Below are 8 crystals of three elements. Their Poisson's ratio, transverse speed of sound, Young's modulus and longitudinal speed of sound come from SevenNet-0 calculations run in SevenNet.

| crystal | structure | Poisson's ratio | transverse speed of sound (km/s) | Young's modulus (GPa) | longitudinal speed of sound (km/s) |
|---|---|---|---|---|---|
| TaNb5N6 | Imm2 | 0.2954 | 4.09 | 395.17 | 7.6 |
| Zr3NiSi4 | Pm | 0.3318 | 3.13 | 141.78 | 6.2 |
| FeCo3Ni4 | P2/m | 0.3470 | 2.56 | 156.83 | 5.3 |
| WMo2N3 | P6_3/mmc | 0.3413 | 3.40 | 350.15 | 6.9 |
| Si2N2O | Cmc2_1 | 0.2343 | 5.72 | 220.68 | 9.7 |
| K2TiF6 | P-3m1 | 0.3493 | 1.77 | 24.06 | 3.7 |
| ZrHfN2 | C2/m | 0.3186 | 3.22 | 281.08 | 6.2 |
| Zr4C3O | R-3m | 0.3017 | 3.94 | 269.82 | 7.4 |

On the whole, the transverse speed of sound rises with the longitudinal speed of sound: where the longitudinal speed of sound is higher, the transverse speed of sound tends to be higher too. The highest longitudinal speed of sound in the set belongs to Si2N2O at 9.7 km/s, the lowest to K2TiF6 at 3.7 km/s.